**Point defects in crystals that contain nitrogen, with calculated outward shift of the neighbours and maximum shift of a host atom**

Using the unnamed code and PBEsol, the outward shift of the neighbours and maximum shift of a host atom were calculated for 11 point defects in crystals that contain nitrogen. The results are tabulated below.

| crystal | crystal structure | defect | mean outward shift of neighbours (Å) | max. shift of a host atom (Å) |
|---|---|---|---|---|
| MgHf2IN3 | P4/mmm | N vacancy (6-fold site), cell of 27 atoms | 0.08 | 0.24 |
| GaInN2 | P3m1 | N vacancy (next to 3 Ga and 1 In), cell of 35 atoms | 0.03 | 0.34 |
| AlN | zinc blende | N vacancy, cell of 53 atoms | 0.02 | 0.02 |
| MgZnSi2N4 | Pc | Zn-on-Mg antisite, cell of 32 atoms | -0.03 | 0.04 |
| Ti6CN5 | C2/m | Ti vacancy (next to 2 C and 4 N), cell of 23 atoms | 0.06 | 0.08 |
| Lu3InN4 | C2/m | N vacancy (next to 2 In and 4 Lu), cell of 31 atoms | 0.05 | 0.12 |
| ZrTi4N5 | C2/m | Ti vacancy (site 1 of 2), cell of 29 atoms | 0.08 | 0.13 |
| TaW7N8 | Pm | W vacancy (site 2 of 7), cell of 31 atoms | 0.05 | 0.14 |
| Ta5NbN6 | Pm | Nb-on-Ta antisite (site 4 of 5), cell of 24 atoms | 0.01 | 0.01 |
| Al2GaInN4 | Cm | Ga vacancy (site 2 of 2), cell of 31 atoms | 0.21 | 0.23 |
| Zr2CN | P4/mmm | N-on-C antisite, cell of 32 atoms | 0.01 | 0.02 |

The maximum shifts of a host atom and outward shifts of the neighbours broadly follow each other: where the maximum shift of a host atom is larger, the outward shift of the neighbours is mostly larger too. The trend does not hold for the N vacancy in GaInN2 and the Ti vacancy in ZrTi4N5. Although the maximum shift of a host atom of the N vacancy in GaInN2 is larger (0.34 Å compared with 0.13 Å), its outward shift of the neighbours of 0.03 Å is smaller than the 0.08 Å of the Ti vacancy in ZrTi4N5.